Calculated volume per atom, maximum atomic spin moment and formation energy for crystals of space group P6_3/mmc that contain oxygen

The volume per atom, maximum atomic spin moment and formation energy in this table come from PBE+U calculations in VASP and cover 10 crystals of space group P6_3/mmc that contain oxygen. Mean atomic masses are not from the calculations but from the formulas.

```
crystal,volume per atom (Å³),max. spin moment of an atom (μB),mean atomic mass (u),formation energy (eV/atom)
Ba3CoSb2O9,14.82,2.7,57.23,-2.461
Zn4CrInO7,12.40,3.0,41.56,-1.866
GaInNi2O5,11.92,1.7,42.44,-1.454
Ba3NiRe2O9,13.91,1.8,65.81,-2.462
Ba3V2FeO9,13.61,3.7,47.58,-2.757
Sr3Ni2MoO9,12.43,1.5,41.35,-2.247
Zn4CrAlO7,11.38,3.0,34.81,-2.195
Zn4CrGaO7,11.71,3.0,38.09,-1.969
Mn2TlAgO4,14.09,4.0,60.77,-1.415
AlGaCo4O7,11.37,2.7,34.19,-1.807
```

On the whole, volume per atom rises with mean atomic mass in this table, with some exceptions. One exception is GaInNi2O5: its mean atomic mass is higher than that of Sr3Ni2MoO9 (42.44 u against 41.35 u), yet its volume per atom is smaller (11.92 Å³ against 12.43 Å³). Ba3NiRe2O9 and Ba3CoSb2O9 likewise do not fit. Of the two, Ba3NiRe2O9 has the higher mean atomic mass, 65.81 u as opposed to 57.23 u, yet I get a volume per atom of 13.91 Å³ for Ba3NiRe2O9, which is smaller than the 14.82 Å³ of Ba3CoSb2O9. Of the entries, 3 contain barium. Their mean volume per atom is 14.11 Å³, while the other crystals come to 12.19 Å³. The largest volume per atom in the table belongs to Ba3CoSb2O9 (14.82 Å³), the smallest to AlGaCo4O7 (11.37 Å³). In the series Zn4CrAlO7 11.38 Å³, Zn4CrGaO7 11.71 Å³, Zn4CrInO7 12.40 Å³, only one element changes, moving down its group, and the volume per atom goes up every time.

Keep in mind that some of these crystals exist only on paper. Whether all of them can be made is not something these calculations show.